Below are 9 films that contain silicon. For each one, the table shows the ionisation energy and band gap that come out of our PBE0@PBE calculations in GPAW. The geometry comes from another method: we relax each crystal structure with PBEsol before computing anything else.

```
crystal        crystal structure             film  ionisation energy (eV)  band gap (eV)
SiO2(0001)                P3_221            7.3 Å                   10.28           6.31
SnSiO4(110)               C222_1            5.1 Å                    9.96           5.19
SiGeN2O(100)                P2_1           14.4 Å                    8.17           5.18
Si3N4(0001)               P6_3/m            7.3 Å                    7.07           4.08
SiC(110)             zinc blende  7.7 Å, H-capped                    6.10           3.68
HfSiO4(110)                F-43m            8.7 Å                    7.56           3.28
Si2Ge(010)                  C2/m  7.8 Å, H-capped                    5.38           2.54
Si3Ge(001)                  P2/m  6.7 Å, H-capped                    5.33           2.39
Si2Ge3Sn(010)               Imm2  6.1 Å, H-capped                    4.93           2.33
```

The table shows a clear tendency. Crystals whose ionisation energy is higher mostly have a band gap that is larger too. HfSiO4(110) breaks this: its ionisation energy is 7.56 eV against 7.07 eV for Si3N4(0001), so it has the higher ionisation energy, yet its band gap of 3.28 eV is smaller than the 4.08 eV of Si3N4(0001). If we scan the ionisation energy column, SiO2(0001) comes out on top and Si2Ge3Sn(010) ends up at the bottom. Group the 4 crystals that contain oxygen together, and their mean ionisation energy comes to 8.99 eV. The rest come to 5.76 eV.